A table of crystals of space group Pmm2 with their volume per atom and shear modulus

The table covers 7 crystals of space group Pmm2. Its columns give the volume per atom and shear modulus, computed with PET-OMAD-S in UPET. Mean atomic mass comes from the chemical formula alone. No calculation was needed for it.

```json
[
  {"crystal": "TaNb3Bi4", "mean atomic mass (u)": 161.9, "volume per atom (Å³)": 22.435, "shear modulus (GPa)": 42.34},
  {"crystal": "TiTa2NbSi4", "mean atomic mass (u)": 76.9, "volume per atom (Å³)": 15.367, "shear modulus (GPa)": 67.70},
  {"crystal": "HfNb3Si4", "mean atomic mass (u)": 71.2, "volume per atom (Å³)": 16.130, "shear modulus (GPa)": 64.05},
  {"crystal": "Al2In2SbAs2N", "mean atomic mass (u)": 71.2, "volume per atom (Å³)": 22.548, "shear modulus (GPa)": 31.27},
  {"crystal": "HfV3Si4", "mean atomic mass (u)": 55.5, "volume per atom (Å³)": 14.032, "shear modulus (GPa)": 64.10},
  {"crystal": "Zr3Ti3C2N4", "mean atomic mass (u)": 41.4, "volume per atom (Å³)": 10.843, "shear modulus (GPa)": 155.73},
  {"crystal": "Al3Ga3P5N", "mean atomic mass (u)": 38.2, "volume per atom (Å³)": 18.573, "shear modulus (GPa)": 48.61}
]
```

The shear modulus ranges from 31.27 GPa for Al2In2SbAs2N to 155.73 GPa for Zr3Ti3C2N4. Compare the shear modulus with the volume per atom. In most cases the crystal whose shear modulus is higher has the smaller volume per atom. TiTa2NbSi4 and HfV3Si4 break the pattern. With 67.70 GPa against 64.10 GPa, TiTa2NbSi4 has the higher shear modulus. Its volume per atom of 15.367 Å³ is larger than the 14.032 Å³ of HfV3Si4.